**Crystals of two elements: minimum direct gaps**

Below are the minimum direct gaps of 9 crystals of two elements, as calculated using HSE06+D3(BJ) in VASP 6.6.1. All structures were first relaxed at the PBEsol level. Mean atomic masses are taken from the formulae rather than from the calculations.

\begin{tabular}{lrrr}
\hline
crystal & structure & mean atomic mass (u) & minimum direct gap (eV) \\
\hline
BN & wurtzite & 12 & 9.97 \\
MgSe & wurtzite & 52 & 3.65 \\
BP & wurtzite & 21 & 3.64 \\
ZnSe & P6\_3mc & 72 & 2.55 \\
AlN & P6\_3/mmc & 20 & 4.72 \\
SnO2 & rutile & 50 & 2.76 \\
AlN & wurtzite & 20 & 5.56 \\
Ge3N4 & P6\_3/m & 39 & 3.52 \\
GaN & wurtzite & 42 & 3.24 \\
\hline
\end{tabular}

A higher mean atomic mass tends to go with a smaller minimum direct gap, although not in every case. Compare MgSe with Ge3N4: mean atomic mass 52 u against 39 u, minimum direct gap 3.65 eV against 3.52 eV. Here the higher mean atomic mass comes with a larger minimum direct gap, contrary to the tendency. At the top of the range for minimum direct gap is BN, with 9.97 eV. At the bottom is ZnSe, with 2.55 eV.